**Crystals of space group I4/mmm that contain phosphorus and their longitudinal speed of sound and basal-plane Drude plasma energy**

This table lists longitudinal speed of sound and basal-plane Drude plasma energy for 12 crystals of space group I4/mmm that contain phosphorus, all calculated with PBEsol in VASP.

| crystal | longitudinal speed of sound (km/s) | basal-plane Drude plasma energy (eV) |
|---|---|---|
| BaIr2P2 | 4.3 | 4.290 |
| LaRu2P2 | 5.4 | 3.737 |
| BaFe2P2 | 5.5 | 3.251 |
| CaPd2P2 | 5.6 | 4.446 |
| LiCu2P2 | 5.8 | 4.807 |
| SrFe2P2 | 5.8 | 3.425 |
| LaNi2P2 | 6.0 | 3.874 |
| LaFe2P2 | 6.0 | 3.552 |
| CaRu2P2 | 6.2 | 3.884 |
| CaRh2P2 | 6.2 | 2.488 |
| YNi2P2 | 6.6 | 4.007 |
| CaNi2P2 | 6.8 | 4.343 |

CaNi2P2 has the highest longitudinal speed of sound here, 6.8 km/s. At the other end is BaIr2P2, with 4.3 km/s. If you try to line up basal-plane Drude plasma energy against longitudinal speed of sound here, no pattern really shows up.

If you split off the 3 crystals that contain nickel, their average longitudinal speed of sound is 6.5 km/s, compared with 5.6 km/s for the others. BaIr2P2 and CaNi2P2 have nearly the same basal-plane Drude plasma energy, 4.290 eV and 4.343 eV, but their longitudinal speed of sound differs clearly: 4.3 km/s against 6.8 km/s.